The table below lists the distance to the site's neighbours and change in volume per atom of 12 point defects in crystals that contain silver. All values were calculated with SevenNet-0 using SevenNet 0.13.0.

| crystal | crystal structure | defect | mean distance to neighbours (Å) | change in volume (%) |
|---|---|---|---|---|
| Li2AgF4 | C2/c | 25% Mg | 2.008 | 4.153 |
| YMgAg | P-62m | Sr-doped, cell of 27 atoms | 3.368 | 1.776 |
| Zr3Ag | P4/mmm | 16.7% Sc, −1% biaxial strain in the (001) plane | 3.128 | 1.073 |
| TiAg3 | Cu3Au type | 12.5% Hf | 2.973 | 0.874 |
| In4CuAg | I422 | Mg-doped, cell of 24 atoms | 2.938 | 0.826 |
| NaAgCl2 | P3m1 | 11.1% Cd | 2.697 | 0.397 |
| AgPtBi2 | P-3m1 | Sb-doped, cell of 36 atoms | 2.850 | -0.506 |
| Mg2AlAgS4 | I-42m | Fe-doped, cell of 64 atoms | 2.345 | -0.618 |
| InAgSe2 | P3m1 | P-doped, cell of 36 atoms | 2.426 | -0.672 |
| Cu5AgI6 | Pm | 16.7% Te | 2.568 | -0.958 |
| CaAg | Cmcm | Cu-doped, cell of 24 atoms | 3.069 | -1.086 |
| AgSe | zinc blende | Cd-doped, cell of 32 atoms | 2.691 | -4.978 |

The change in volume per atom ranges from -4.978 % for Cd-doped AgSe to 4.153 % for Li2AgF4 with 25% Mg. The change in volume per atom and the distance to the site's neighbours seem to vary independently of each other in this table.